### Results for films with (010) faces that contain oxygen: mean nearest-neighbour distance and surface energy

Below are the mean nearest-neighbour distance and surface energy of 7 films with (010) faces that contain oxygen. All values come from SevenNet-l3i5+D3(BJ) calculations run in SevenNet 0.13.0.

```
crystal,crystal structure,film,mean nearest-neighbour distance (Å),surface energy (J/m²)
AlAgO2(010),Pna2_1,3.4 Å,1.831,1.520
MgZn3O4(010),Cm,4.9 Å,1.921,1.334
MgZnO2(010),Cmmm,11.7 Å,1.934,3.192
YTaO4(010),C2/c,16.6 Å,1.956,1.563
HfO2(010),P2_1/c,5.2 Å,1.971,2.589
ZrHfO4(010),Pc,15.1 Å,2.077,2.034
Ba2LaNbO6(010),C2/m,9.2 Å,2.177,1.281
```

The largest and smallest values of surface energy are found for MgZnO2(010) (3.192 J/m²) and Ba2LaNbO6(010) (1.281 J/m²) respectively. No consistent trend links the mean nearest-neighbour distance to the surface energy across these crystals. MgZn3O4(010) and MgZnO2(010) have nearly the same mean nearest-neighbour distance (1.921 Å and 1.934 Å) but clearly different surface energy (1.334 J/m² and 3.192 J/m²).